Below are formation energy and volume per atom of 10 crystals of the CsCl type. All values were calculated with LDA in SIESTA.

```
crystal,formation energy (eV/atom),volume per atom (Å³)
MgPd,-0.7578,15.0
ScRu,-0.5617,15.5
InPd,-0.5446,16.8
LiBi,-0.4322,22.3
OsSi,-0.3949,12.5
BiI,-0.3176,30.5
CuPt,-0.0980,12.8
SnPb,0.0365,27.8
GaIn,0.0655,21.6
CoPt,0.1312,12.7
```

Sorting by formation energy gives no clear trend in volume per atom. The largest volume per atom belongs to BiI (30.5 Å³), the smallest volume per atom to OsSi (12.5 Å³).